### Band gap, density and volume per atom of crystals of space group R-3m that contain oxygen

For 8 crystals of space group R-3m that contain oxygen, the band gap, density and volume per atom were calculated at the r2SCAN level in GPAW 26.7.0. The results are tabulated below. Unlike the other columns, the mean atomic mass came directly from the composition.

```
crystal	band gap (eV)	mean atomic mass (u)	density (g/cm³)	volume per atom (Å³)
CoPtO2	0.0	71.50	11.5	10.287
PtSnO2	0.0	86.45	9.8	14.576
CoCuO2	1.0	38.62	6.5	9.856
ZrNbO4	0.0	41.35	6.5	10.573
ScAgO2	2.5	46.21	5.6	13.800
Ba3Nb2O8	5.3	55.83	5.3	17.448
YOF	5.5	41.30	5.3	12.972
AlCuO2	2.2	30.63	5.1	9.987
```

As a rule, where the density was higher, the band gap was smaller. The trend did not hold for Ba3Nb2O8 compared with AlCuO2. Although Ba3Nb2O8 had the higher density (5.3 g/cm³ versus 5.1 g/cm³), its band gap (5.3 eV) was larger than that of AlCuO2 (2.2 eV).